## Band gap and density of crystals that contain tellurium

This table covers 10 crystals that contain tellurium. The columns give band gap and density, calculated with r2SCAN+D3(BJ) in the unnamed code.

| crystal | structure | band gap (eV) | density (g/cm³) |
|---|---|---|---|
| ZrHf3Te5Se3 | Cm | 0.000 | 7.15 |
| Al2Ga2GeSb2Te | C2 | 1.008 | 4.80 |
| Bi2TeSe2 | C2/m | 0.594 | 7.52 |
| BiSbTe3 | P2_1/m | 0.505 | 6.99 |
| Ga2CdTe4 | I-4 | 1.642 | 5.65 |
| LiIn2AgTe4 | I-4 | 1.321 | 5.38 |
| In4TeSeS2 | Cm | 1.007 | 5.07 |
| GaInTeSe | R3m | 0.957 | 5.42 |
| BiSbTe3 | C2/m | 0.353 | 6.98 |
| TaTe2 | Pnma | 0.000 | 9.08 |

3 crystals contain gallium. Their mean band gap is 1.202 eV. For the others it is 0.540 eV. Crystals with a larger band gap mostly have a lower density. Ga2CdTe4 does not follow this. Its band gap is larger than that of In4TeSeS2, 1.642 eV against 1.007 eV. Yet its density is higher: 5.65 g/cm³ against 5.07 g/cm³.